This table lists the minimum optical phonon frequency, minimum direct gap, electronic permittivity and volume per atom of 11 crystals that contain sulfur, calculated with r2SCAN in the unnamed plane-wave code.

| crystal | min. optical phonon at Γ (cm⁻¹) | minimum direct gap (eV) | electronic relative permittivity | volume per atom (Å³) |
|---|---|---|---|---|
| Li2SO4 (Fddd) | -123 | 7.0 | 2.4 | 10.0 |
| LiCSN (R3m) | 97 | 5.3 | 2.5 | 20.4 |
| Na2H6SeSO10 (P1) | 54 | 4.8 | 2.2 | 11.1 |
| Pb2SO5 (C2/m) | 36 | 3.7 | 3.8 | 15.7 |
| LiZnPS4 (I-4) | 87 | 3.5 | 4.5 | 21.4 |
| AlCuS2 (I-42d) | 82 | 2.3 | 6.0 | 18.4 |
| CuBS2 (I-42d) | 104 | 2.0 | 7.8 | 14.1 |
| Al4SeC2S (I-4) | 174 | 1.9 | 6.3 | 15.8 |
| Y2CdS4 (spinel) | 61 | 1.6 | 5.5 | 25.4 |
| Cd2PbSe2S (I-4m2) | 18 | 1.4 | 6.6 | 30.9 |
| MgS2 (P6_3/mmc) | 39 | 1.4 | 5.4 | 20.5 |

The 3 crystals that contain lithium have a mean minimum direct gap of 5.3 eV, the others one of 2.4 eV. There is a general tendency here: the minimum direct gap is mostly smaller where the electronic permittivity is higher. Compare CuBS2 with MgS2. Although the electronic permittivity of CuBS2 is higher (7.8 against 5.4), its minimum direct gap is larger, at 2.0 eV against 1.4 eV. The table uses negative numbers for imaginary frequencies. If one appears, the structure as shown is not a stable one.